The 14 films with (110) faces that contain tellurium in this table are compared by ionisation energy and band gap. The calculations used HSE06 and were run in VASP. All calculations used structures previously relaxed with PBE.

```
crystal          crystal structure                     film  ionisation energy (eV)  band gap (eV)
Ba2Te3(110)                 I4_1md                    4.7 Å                     4.8          1.967
HfSiTe4(110)                Cmc2_1                    3.8 Å                     5.6          2.155
GaCuTe2(110)                 I-42d                    8.6 Å                     5.3          1.672
BaTe(110)                rock salt                    7.5 Å                     4.0          1.572
LiInTe2(110)                 I-42d                    9.2 Å                     6.1          2.435
CdTe(110)              zinc blende                    9.4 Å                     5.8          2.148
Si7Te2S12(110)                   –  14 Å, Te at the surface                     6.4          2.503
ZnTe(110)              zinc blende                    8.7 Å                     5.8          2.623
Zn3TeSe2(110)                    –  12 Å, Te at the surface                     5.7          2.269
Ga2Ag2TeS3(110)                  –   8 Å, Te at the surface                     6.2          2.617
MgTe(110)              zinc blende                   11.5 Å                     6.4          3.236
AlCuTe2(110)                 I-42d                   10.8 Å                     5.7          1.691
Sn4PbTe5(110)               I4/mmm                   12.9 Å                     4.4          0.964
HgTe(110)              zinc blende                   11.8 Å                     5.3          0.902
```

Crystals with a larger band gap tend to have a higher ionisation energy. BaTe(110) and HgTe(110) run against this tendency. Although the band gap of BaTe(110) is larger, 1.572 eV as against 0.902 eV, its ionisation energy (4.0 eV) is lower than that of HgTe(110) (5.3 eV). The band gap is largest for MgTe(110) (3.236 eV) and smallest for HgTe(110) (0.902 eV).